### Computed formation energy, minimum direct gap and lattice parameter a of selected crystals of space group Pmm2 that contain oxygen

Listed here are 9 crystals of space group Pmm2 that contain oxygen together with their formation energy, minimum direct gap and lattice parameter a. The values come from rVV10 calculations run in the unnamed plane-wave code.

```
crystal    formation energy (eV/atom)  minimum direct gap (eV)   a (Å)
HfTa2GeO8                      -2.682                     1.24  3.4251
TaPb2BiO6                      -1.860                     1.53  3.9749
Ba2TaBiO6                      -2.644                     2.28  4.0930
Ca2NbBiO6                      -2.514                     1.92  3.9323
Sr2TaBiO6                      -2.612                     2.24  4.0014
Sr2NbBiO6                      -2.560                     2.14  4.0236
SnPbO2                         -1.347                     1.76  3.9797
Ba2NbBiO6                      -2.593                     2.26  4.1294
HfTi2GeO8                      -2.819                     1.86  3.1493
```

In most cases, a crystal whose minimum direct gap is larger also has a larger lattice parameter a. One exception is Ca2NbBiO6. Its minimum direct gap of 1.92 eV is larger than the 1.76 eV of SnPbO2, but its lattice parameter a, 3.9323 Å, is smaller than that of SnPbO2, 3.9797 Å. Replacing one element by the next in its group raises the lattice parameter a every time in this series: Ca2NbBiO6 3.9323 Å, Sr2NbBiO6 4.0236 Å, Ba2NbBiO6 4.1294 Å.